# Crystals that contain gallium compared by effective electron mass, effective hole mass and band gap

This table brings together 9 crystals that contain gallium and their effective electron mass, effective hole mass and band gap. The numbers come from r2SCAN calculations run in VASP. For the geometry, we relied on structures that had already been relaxed with PBE. Unlike the other columns, the mean atomic mass needs no calculation: it comes straight from the formula.

```
crystal	electron mass (mₑ)	hole mass (mₑ)	band gap (eV)	mean atomic mass (u)
AlGa4P2N3 (Cm)	0.1	0.4	0.38	40.98
Al2Ga2As3N (C2)	0.1	0.2	0.73	54.02
GaIn3P4 (Cm)	0.1	0.2	0.88	67.26
Al2Ga5As5P2 (R3m)	0.1	0.2	1.09	59.94
AlGa4P5 (R3m)	0.3	0.2	1.90	46.07
YGaN2 (Cm)	0.3	1.8	1.90	46.66
CrGaO3 (R3c)	1.7	3.0	2.36	33.94
GaAl3N4 (P3m1)	0.3	0.7	3.71	25.84
YGaO3 (R-3c)	0.5	1.3	4.43	41.33
```

The band gap and the effective electron mass mostly go up together in this table: a larger band gap usually comes with a larger effective electron mass. Not all crystals follow this pattern. The band gap is larger for GaAl3N4 (3.71 eV) than for CrGaO3 (2.36 eV), whereas the effective electron mass of GaAl3N4 (0.3 mₑ) is smaller than that of CrGaO3 (1.7 mₑ). Of all the crystals in the table, YGaO3 has the largest band gap at 4.43 eV, while AlGa4P2N3 has the smallest band gap at 0.38 eV. On average, the band gap is 1.06 eV for the 4 crystals that contain phosphorus and 2.63 eV for the rest.